Density of states near the Fermi level and Young's modulus of crystals of two elements

For 15 crystals of two elements, density of states near the Fermi level and Young's modulus were computed. The method was PBEsol, and the program was VASP. The table shows the results.

| crystal | structure | DOS within 0.2 eV of the Fermi level (states/eV per atom) | Young's modulus (GPa) |
|---|---|---|---|
| GeSn | Pmma | 0.1 | 68.11 |
| WB2 | P6_3/mmc | 0.1 | 564.86 |
| Ir3Si2 | P-3m1 | 0.2 | 298.53 |
| HfSi | Cmcm | 0.3 | 246.34 |
| MgSb2 | P2_1/m | 0.3 | 44.56 |
| HgO | rock salt | 0.4 | 29.24 |
| TaW7 | P-4m2 | 0.4 | 346.20 |
| MoP | Pnma | 0.5 | 315.86 |
| CrP | Pnma | 0.8 | 365.58 |
| ZrHf5 | P-6m2 | 0.8 | 136.28 |
| CoSn | CsCl type | 1.0 | 50.64 |
| ScIr3 | Cu3Au type | 1.0 | 332.19 |
| SrCa | CsCl type | 1.5 | 16.21 |
| Pd3Ru | Cu3Au type | 1.5 | 260.87 |
| ZrNb2 | cubic Laves | 1.8 | 84.33 |

Here the density of states near the Fermi level says little about the Young's modulus. No clear trend is seen.